The table lists the minimum direct gaps of 9 crystals of space group Cm that contain tellurium, calculated with WC in GPAW 26.7.0. The structures had been relaxed beforehand with PBEsol. The mean atomic mass is not a calculated result but follows from the formula. As with all such calculations, it remains open whether all of these crystals can be made. Several exist only on paper.

```
crystal	mean atomic mass (u)	minimum direct gap (eV)
Zn4Te2SeS	78	0.823
Zn4Te3O	83	0.905
AlGaTe3	96	0.535
Cd4Te2SeS	102	0.374
Ge2Sn2Te3Se	106	0.369
Mg2ZnHg2Te5	115	0.637
Ge3PbTe4	117	0.629
Ge2Bi2Te5	133	0.310
Pb4Te2SeS	149	0.905
```

For these crystals, knowing the mean atomic mass says little about the minimum direct gap. Averaged over the 3 entries that contain zinc, the minimum direct gap is 0.788 eV. For the rest it is 0.520 eV.